Computed density, mean nearest-neighbour distance and formation energy of crystals of three elements

We calculated the density, mean nearest-neighbour distance and formation energy of 17 crystals of three elements. The method was PBE, and the program was GPAW. The results are in the table. The mean atomic mass was not a result of the calculations. It followed from the formula.

| crystal | density (g/cm³) | mean atomic mass (u) | mean nearest-neighbour distance (Å) | formation energy (eV/atom) |
|---|---|---|---|---|
| Si3Pb2C5 (P3m1) | 6.838 | 55.9 | 1.9856 | 0.680 |
| Ga2InSn3 (I-4m2) | 6.677 | 101.7 | 2.9244 | 0.079 |
| TaVC2 (P-6) | 9.623 | 64.0 | 2.0750 | -0.015 |
| AuPd3Pt (Pmmm) | 14.853 | 142.3 | 2.7861 | -0.031 |
| TaMo2C3 (P-6m2) | 10.505 | 68.1 | 2.2034 | -0.200 |
| Ga3SbAs2 (Imm2) | 5.139 | 80.1 | 2.5266 | -0.273 |
| Ga2Ni3Sn2 (C2/m) | 7.861 | 79.0 | 2.4756 | -0.273 |
| NiRuSi4 (R-3m) | 5.244 | 45.4 | 2.3774 | -0.319 |
| GaTlSe2 (I222) | 6.540 | 108.0 | 2.7171 | -0.349 |
| Li3TlTe3 (Pm-3m) | 4.636 | 86.9 | 3.0082 | -0.500 |
| ZnIn2Se4 (I-42m) | 5.119 | 87.3 | 2.5365 | -0.605 |
| Ba4BiP (Cmcm) | 5.241 | 131.5 | 3.4295 | -0.731 |
| Al4CuPt3 (R3) | 10.713 | 94.6 | 2.5835 | -0.834 |
| ZnSn3O4 (P4/mmm) | 5.554 | 60.7 | 2.1699 | -0.956 |
| KNa3O2 (Pn-3m) | 2.293 | 23.3 | 2.5444 | -1.077 |
| BiHF2 (P4/mmm) | 4.596 | 62.0 | 2.2163 | -1.365 |
| Mg2SnO4 (spinel) | 4.725 | 33.0 | 2.0211 | -2.234 |

The largest mean nearest-neighbour distance belonged to Ba4BiP. It came to 3.4295 Å. The smallest belonged to Si3Pb2C5, at 1.9856 Å. Mean nearest-neighbour distance and mean atomic mass tended to rise together. A larger mean nearest-neighbour distance usually came with a higher mean atomic mass. KNa3O2 went against this. Its mean nearest-neighbour distance was larger than that of TaVC2 (2.5444 Å against 2.0750 Å). Yet its mean atomic mass was lower: 23.3 u against 64.0 u. By mean nearest-neighbour distance, ZnIn2Se4 and KNa3O2 were almost twins, with 2.5365 Å and 2.5444 Å. By mean atomic mass they were not, with 87.3 u and 23.3 u.